**Table of computed densities of states near the Fermi level for crystals of space group Imm2**

The following table presents the densities of states near the Fermi level of 9 crystals of space group Imm2, as calculated with LDA using VASP 6.6.1. The atomic positions and cell shapes were taken from earlier relaxations carried out with PBEsol. The mean atomic mass requires no calculation of the crystal, since it is fixed by the chemical formula.

| crystal | DOS within 0.2 eV of the Fermi level (states/eV per atom) | mean atomic mass (u) |
|---|---|---|
| V4Ru4N | 0.89 | 69.12 |
| Hf2Ti2VN5 | 0.52 | 57.37 |
| Hf2Ti2CrN5 | 0.43 | 57.47 |
| Hf2Ti2NbN5 | 0.42 | 61.57 |
| Hf2Ti2TaN5 | 0.41 | 70.37 |
| TiTaVC3 | 0.39 | 52.63 |
| TiNb2CN2 | 0.35 | 45.62 |
| Si3GeC2 | 0.14 | 30.15 |
| InB2PN2 | 0.08 | 32.57 |

The density of states near the Fermi level ranges from 0.08 states/eV per atom for InB2PN2 to 0.89 states/eV per atom for V4Ru4N. The density of states near the Fermi level and the mean atomic mass vary largely in the same direction: a higher density of states near the Fermi level usually coincides with a higher mean atomic mass. Hf2Ti2VN5 and Hf2Ti2TaN5 do not follow the tendency. The density of states near the Fermi level is 0.52 states/eV per atom for Hf2Ti2VN5 and 0.41 states/eV per atom for Hf2Ti2TaN5, so higher for Hf2Ti2VN5, while the mean atomic mass of Hf2Ti2VN5 (57.37 u) is lower than that of Hf2Ti2TaN5 (70.37 u).